# Crystals that contain magnesium and their Young's modulus, longitudinal speed of sound and band gap

This table holds the Young's modulus, longitudinal speed of sound and band gap of 8 crystals that contain magnesium. The numbers come from PBE calculations run in VASP.

| crystal | Young's modulus (GPa) | longitudinal speed of sound (km/s) | band gap (eV) |
|---|---|---|---|
| Mg4ZrSiO8 (C2/m) | 190.15 | 8.09 | 3.13 |
| MgGa2O4 (R3m) | 202.67 | 7.26 | 2.33 |
| Mg3Al (Cu3Au type) | 59.73 | 6.20 | 0.00 |
| MgCd3 (P-6m2) | 25.49 | 2.84 | 0.00 |
| MgSc4ZnN4F4 (F-43m) | 109.22 | 6.53 | 1.85 |
| MgSn2Se2S (P-3m1) | 71.22 | 4.26 | 0.00 |
| MgCd2Te3 (P6_3mc) | 33.59 | 3.24 | 1.02 |
| Mg3SnSe4 (Pm-3m) | 84.63 | 4.70 | 0.00 |

Compare the band gap and longitudinal speed of sound columns. Mostly, where the band gap is larger, the longitudinal speed of sound is higher too. Not all crystals follow it. MgCd2Te3 has a larger band gap than Mg3Al, 1.02 eV versus 0.00 eV. Its longitudinal speed of sound, however, is lower: 3.24 km/s versus 6.20 km/s.